The ionisation energy, minimum direct gap and electron affinity of films that contain tellurium

The table below lists the ionisation energy, minimum direct gap and electron affinity of 13 films that contain tellurium, as calculated with PBE0@PBE in GPAW. Before these calculations, the structures had been relaxed using PBEsol.

```
crystal          crystal structure                     film  ionisation energy (eV)  minimum direct gap (eV)  electron affinity (eV)
NaBiTe2(11-20)                 R3m                    7.9 Å                     5.7                      2.2                     3.5
Mg6Te5Se(10-10)              P-3m1                    7.1 Å                     5.1                      2.4                     2.7
BaSrTe2(110)                     –  10 Å, Sr at the surface                     5.2                      3.3                     2.1
TeSe5(100)                      C2                    5.3 Å                     6.5                      2.2                     5.0
Ge2TeS(010)                     Cm                    4.0 Å                     5.5                      2.2                     3.4
BaCdTe2(110)                     –  10 Å, Cd at the surface                     6.6                      1.6                     5.0
ZnCdTe2(11-20)                 R3m                    8.9 Å                     6.1                      3.1                     3.0
BiSbTe2S(010)                   Pm                   14.7 Å                     5.4                      1.6                     3.9
In2TeS(110)                 Pmn2_1                    7.8 Å                     6.1                      1.9                     4.2
GaInTeS(100)                Pmn2_1                    6.1 Å                     5.9                      1.7                     4.4
NaSbTe2(11-20)                R-3m                    4.4 Å                     5.2                      2.8                     2.5
SiTe2(110)                   I-42d                    6.7 Å                     5.9                      2.4                     3.6
Ge3TeSeS(11-20)               P3m1                    9.9 Å                     5.2                      1.7                     3.6
```

Crystals with a larger minimum direct gap tended to have a smaller electron affinity. This tendency did not hold for TeSe5(100) and BiSbTe2S(010). Although TeSe5(100) had the larger minimum direct gap (2.2 eV against 1.6 eV), its electron affinity of 5.0 eV was larger than the 3.9 eV of BiSbTe2S(010). A further exception was SiTe2(110): its minimum direct gap of 2.4 eV was larger than that of Ge2TeS(010) (2.2 eV), yet its electron affinity (3.6 eV) was larger than the 3.4 eV found for Ge2TeS(010).